Using VASP at the PBEsol level, we have calculated the change in volume per atom, substitution energy and distance to the site's neighbours of 16 tin-doped crystals that contain phosphorus, and the table below sets them side by side.

```
crystal,crystal structure,defect,change in volume (%),substitution energy (eV),mean distance to neighbours (Å)
Ga4In3P7,Cm,"Sn-doped, cell of 28 atoms",0.937,1.107,2.553
Ga2In5P7,Imm2,"Sn-doped, cell of 28 atoms",1.063,1.055,2.578
AlInP2,P-4m2,"Sn-doped, cell of 32 atoms",2.021,1.973,2.592
Ga3SbAsP,P3m1,"Sn-doped, cell of 24 atoms",-0.352,0.426,2.576
In4AsP3,R3m,"Sn-doped, cell of 32 atoms",1.019,0.866,2.578
Al3In3AsP5,P3m1,"Sn-doped, cell of 48 atoms",0.253,0.889,2.581
AlIn3As3P,P3m1,"Sn-doped, cell of 32 atoms",0.641,0.861,2.614
Al3Sb2P,Imm2,"Sn-doped, cell of 30 atoms",2.418,1.000,2.637
Al2AsP,P-4m2,"Sn-doped, cell of 32 atoms",2.377,2.652,2.602
Na4HgP2,R-3m,"Sn-doped, cell of 28 atoms",3.394,1.365,2.646
Ga2InAsP2,Imm2,"Sn-doped, cell of 30 atoms",1.486,1.507,2.640
Ru4AsP,P4mm,"Sn-doped, cell of 24 atoms",1.794,1.010,2.690
NbP,I4_1md,"Sn-doped, cell of 36 atoms",1.730,3.300,2.671
In6Sb5P,Pm,"Sn-doped, cell of 24 atoms",-0.073,0.619,2.796
AlGaIn2P4,P3m1,"Sn-doped, cell of 32 atoms",1.947,1.608,2.575
Ga3AsPN,P3m1,"Sn-doped, cell of 24 atoms",1.788,1.425,2.554
```

On the whole, crystals with a larger change in volume per atom also tend to have a higher substitution energy, although the trend is not without exceptions. The tendency does not hold for Sn-doped Al3Sb2P and Sn-doped Ga2InAsP2. With a larger change in volume per atom (2.418 % against 1.486 %), Sn-doped Al3Sb2P still has a lower substitution energy (1.000 eV against 1.507 eV). Compare Sn-doped Al3Sb2P with Sn-doped Al2AsP: their change in volume per atom is almost the same, 2.418 % against 2.377 %, while their substitution energy stands well apart, 1.000 eV against 2.652 eV. The substitution energy is highest for Sn-doped NbP, where it reaches 3.300 eV, and lowest for Sn-doped Ga3SbAsP, where it comes to 0.426 eV.

The defects considered here are neutral, and their energies refer to atoms exchanged with the pure elements.